Calculated work function and density of states near the Fermi level for films with (10-10) faces

Let's look at 7 films with (10-10) faces. We use SIESTA 5.4.2 with LDA to calculate their work function and density of states near the Fermi level, and the table sums them up. We take the crystal structures as relaxed beforehand with PBEsol, and compute everything here on top of them.

| crystal | crystal structure | film | work function (eV) | DOS within 0.2 eV of the Fermi level (states/eV per atom) |
|---|---|---|---|---|
| BaTl2(10-10) | P6_3/mmc | 4.5 Å | 3.01 | 1.2 |
| FeSe(10-10) | – | 10 Å, Se at the surface | 5.05 | 1.2 |
| Ta2C(10-10) | CdI2 type | 5.4 Å | 3.45 | 0.9 |
| TaVC2(10-10) | R-3m | 3.5 Å | 4.05 | 0.6 |
| MgScPtSi(10-10) | P6_3mc | 7.5 Å | 2.94 | 0.4 |
| ZrN(10-10) | NiAs type | 11.0 Å | 3.84 | 0.4 |
| Ge3C(10-10) | P6_3mc | 9.3 Å | 4.92 | 0.3 |

Work function goes up and down with no clear relation to density of states near the Fermi level in these crystals.